# Data set on crystals of two elements, with densities of states near the Fermi level

For 16 crystals of two elements, densities of states near the Fermi level were calculated with WC in Quantum ESPRESSO and are given in the table. The crystal structures had been relaxed with r2SCAN beforehand. Unlike the other columns, the mean atomic mass followed directly from the formula.

| crystal | structure | DOS within 0.2 eV of the Fermi level (states/eV per atom) | mean atomic mass (u) |
|---|---|---|---|
| Pt3Sn | P6_3/mmc | 0.57 | 176 |
| KO2 | I4/mmm | 1.62 | 24 |
| WMo | Cmm2 | 0.57 | 140 |
| ZrB2 | P6/mmm | 0.11 | 38 |
| Co2C | Pnnm | 0.93 | 43 |
| WB | I4_1/amd | 0.30 | 97 |
| PdIr5 | P-3m1 | 1.04 | 178 |
| HfV2 | cubic Laves | 2.28 | 93 |
| TiAu4 | I4/m | 0.70 | 167 |
| Al3Pt2 | P-3m1 | 0.17 | 94 |
| ScTe | NiAs type | 0.80 | 86 |
| CdAg | CsCl type | 0.25 | 110 |
| TaN | wurtzite | 0.21 | 97 |
| NbO2 | rutile | 0.49 | 42 |
| Co2Si | P6_3/mmc | 0.84 | 49 |
| Sc2Ga | P6_3/mmc | 1.42 | 53 |

The highest density of states near the Fermi level was found for HfV2, at 2.28 states/eV per atom. The lowest density of states near the Fermi level was that of ZrB2, at 0.11 states/eV per atom. The mean atomic mass and the density of states near the Fermi level did not follow each other in any clear way here. A similar mean atomic mass (93 u for HfV2, 94 u for Al3Pt2) did not mean a similar density of states near the Fermi level, which came out as 2.28 states/eV per atom and 0.17 states/eV per atom.